Crystals that contain titanium: elastic constant C44 and elastic constant C13

This record gives calculated elastic constant C44 and elastic constant C13 for 13 crystals that contain titanium. The calculations were run in MACE 0.3.16 with MACE-MPA-0.

| crystal | structure | C44 (GPa) | C13 (GPa) |
|---|---|---|---|
| ZrTiSnPbO6 | R3m | 6.9 | 54.5 |
| La2TiCoS6 | P4/mmm | 20.1 | 52.1 |
| LaTi2CuO6 | P4/mmm | 27.0 | 149.7 |
| MgTiN2 | P3m1 | 27.1 | 79.0 |
| TiCuAgW | P4mm | 43.6 | 124.8 |
| Ti2SnCN2 | P3m1 | 48.0 | 110.4 |
| Ti2CoCuSb2 | R3m | 54.6 | 82.1 |
| TiMnSb2 | P-3m1 | 74.0 | 55.2 |
| EuTi2PbO6 | P4/mmm | 97.2 | 114.2 |
| Ti3NbN4 | P4/mmm | 100.9 | 108.7 |
| Ti3Co3Si2Ge | P-62m | 115.8 | 158.1 |
| Ti2MoN3 | P-3m1 | 157.4 | 211.5 |
| Ti5NbN6 | P-3m1 | 195.1 | 178.8 |

A higher elastic constant C44 mostly went together with a higher elastic constant C13. Against the tendency, TiMnSb2 shows a higher elastic constant C44 than LaTi2CuO6 (74.0 GPa vs. 27.0 GPa), while its elastic constant C13 is lower (55.2 GPa vs. 149.7 GPa). Averaged over the 5 crystals that contain nitrogen, the elastic constant C44 was 105.7 GPa. For the rest it was 54.9 GPa.